## Computed mean nearest-neighbour distance and density for crystals that contain indium

This table brings together 14 crystals that contain indium and their mean nearest-neighbour distance and density. The numbers come from PBEsol calculations run in VASP 6.6.1. The mean atomic mass is fixed by the formula, so it is not a calculated result like the rest.

\begin{tabular}{lrrr}
\hline
crystal & mean nearest-neighbour distance (Å) & density (g/cm³) & mean atomic mass (u) \\
\hline
InCu2Ag (P4/mmm) & 2.7222 & 9.674 & 87.4 \\
GaInTlSb3 (Imm2) & 2.7565 & 6.289 & 125.7 \\
In2AuSn2 (Fmm2) & 3.0970 & 9.217 & 132.8 \\
Al3InO6 (Pc) & 1.9029 & 5.263 & 29.2 \\
Y2Al3InN6 (C2/m) & 2.1484 & 5.766 & 38.1 \\
ScAl2InO6 (R32) & 1.9634 & 4.981 & 31.0 \\
Al2InSbN2 (Imm2) & 2.1416 & 5.338 & 53.1 \\
ZrAlInNi2 (Cmmm) & 2.5727 & 7.393 & 70.1 \\
In5Au2Sb7 (R3m) & 2.7551 & 6.634 & 130.0 \\
Al5InAs2N4 (Cm) & 2.0263 & 4.312 & 38.0 \\
InAu10Bi (C2) & 2.8593 & 17.450 & 191.1 \\
AlIn3N4 (R3m) & 2.0511 & 6.245 & 53.4 \\
AlInB4N6 (Cm) & 1.6360 & 4.709 & 22.4 \\
Ga3In2Sb5 (I-4m2) & 2.7060 & 5.622 & 104.8 \\
\hline
\end{tabular}

The mean atomic mass and the mean nearest-neighbour distance mostly go up together in this table: a higher mean atomic mass usually comes with a larger mean nearest-neighbour distance. Not every crystal fits, though. AlIn3N4 has a higher mean atomic mass than Y2Al3InN6 (53.4 u against 38.1 u), yet a smaller mean nearest-neighbour distance (2.0511 Å against 2.1484 Å). Looking down the mean nearest-neighbour distance column, the largest value belongs to In2AuSn2 (3.0970 Å) and the smallest to AlInB4N6 (1.6360 Å).